Point defects in crystals that contain boron: change in volume per atom, distance to the site's neighbours and substitution energy

Listed: change in volume per atom, distance to the site's neighbours and substitution energy of 11 point defects in crystals that contain boron, computed with HSE06 in the unnamed plane-wave code.

```
crystal,crystal structure,defect,change in volume (%),mean distance to neighbours (Å),substitution energy (eV)
B13C2,R-3m,"N-doped, cell of 60 atoms",-0.71,1.732,-0.34
ScB2,P6/mmm,"Mo-doped, cell of 54 atoms",-1.37,2.483,0.10
NbB2,P6/mmm,"V-doped, cell of 54 atoms",-0.78,2.391,0.36
KZn2BBr2O3,R32,"Cd-doped, cell of 63 atoms",1.06,2.168,0.86
ZrB2,P6/mmm,"Nb-doped, cell of 24 atoms",-1.45,2.505,0.89
NbB,Cmcm,"Al-doped, cell of 28 atoms",3.16,2.098,2.79
HfB2,P6/mmm,"Al-doped, cell of 54 atoms",2.10,1.995,3.85
B,R-3m,"Fe-doped, cell of 48 atoms",0.67,2.040,4.15
VB2,P6/mmm,"N-doped, cell of 24 atoms",0.71,1.626,4.27
YB4,P4/mbm,"Al-doped, cell of 40 atoms",4.23,1.952,5.32
BN,wurtzite,"In-doped, cell of 72 atoms",3.80,1.914,10.19
```

The largest change in volume per atom is found for Al-doped YB4 (4.23 %), the smallest for Nb-doped ZrB2 (−1.45 %). A higher substitution energy mostly goes with a larger change in volume per atom here. Against this trend, the change in volume per atom of Nb-doped ZrB2 (−1.45 %) is smaller than that of N-doped B13C2 (−0.71 %), even though the substitution energy of Nb-doped ZrB2 (0.89 eV) is higher than that of N-doped B13C2 (−0.34 eV). Defect energies are for neutral defects, with atoms exchanged with the pure elements.